### Calculated effective electron mass and band gap for crystals of space group I-4 that contain sulfur

In this exercise we look at 10 crystals of space group I-4 that contain sulfur. Their effective electron mass and band gap were calculated with mBJ, using VASP, and are listed in the table. The crystal structures were relaxed beforehand with r2SCAN, a different method from the one used for these values.

| crystal | electron mass (mₑ) | band gap (eV) |
|---|---|---|
| AlGaCdS4 | 0.31 | 3.7 |
| LiCdAgSiS4 | 0.34 | 2.8 |
| NaCdAgSiS4 | 0.35 | 2.8 |
| InAsS4 | 1.11 | 2.9 |
| InTlTeS4 | 0.62 | 1.5 |
| CdAgAuSiS4 | 0.26 | 1.6 |
| Ga2CdS4 | 0.30 | 3.5 |
| GaAsS4 | 1.04 | 2.7 |
| CdCuAgSiS4 | 0.28 | 1.7 |
| Al2CdS4 | 0.34 | 4.0 |

For these crystals, the band gap does not follow the effective electron mass in any clear way. At the top of the range of effective electron mass is InAsS4 with 1.11 mₑ. At the bottom is CdAgAuSiS4 with 0.26 mₑ. Averaged over the 7 crystals that contain cadmium, the effective electron mass is 0.31 mₑ, compared with 0.92 mₑ for the rest. These results say nothing about whether every crystal listed can actually be made. Some are known only on paper.